Formation energy and band gap of crystals that contain oxygen

Here are the formation energy and band gap of 13 crystals that contain oxygen, as obtained from LDA calculations with SIESTA 5.4.2. The mean atomic mass follows from the formula alone and was not computed.

```
crystal       structure  formation energy (eV/atom)  mean atomic mass (u)  band gap (eV)
HfSiO4         I4_1/amd                      -3.636                 45.10          5.316
CaZr2PbO6         I-42m                      -3.320                 52.57          3.275
Ta3NbO10             Pm                      -3.203                 56.84          1.633
Nb3VO8             C222                      -3.028                 38.14          0.000
SrNb2PbO6         Fm-3m                      -2.973                 57.66          0.000
NbV3O8             C222                      -2.927                 31.14          0.000
ZrNb2Pb3O9           Pm                      -2.536                 69.51          0.000
ZrHfSO             P3m1                      -2.266                 79.44          0.000
MnAlBi2O6          I4/m                      -2.073                 59.59          0.000
NbRhIr2O8          Imm2                      -1.737                 59.02          0.000
Ag2GePbO4         P-3m1                      -0.816                 69.95          0.000
CuO2           I4_1/amd                      -0.234                 31.85          0.000
CO          zinc blende                       2.082                 14.00          0.000
```

The formation energy ranges from -3.636 eV/atom for HfSiO4 up to 2.082 eV/atom for CO. There is a tendency for the formation energy to be lower where the band gap is larger.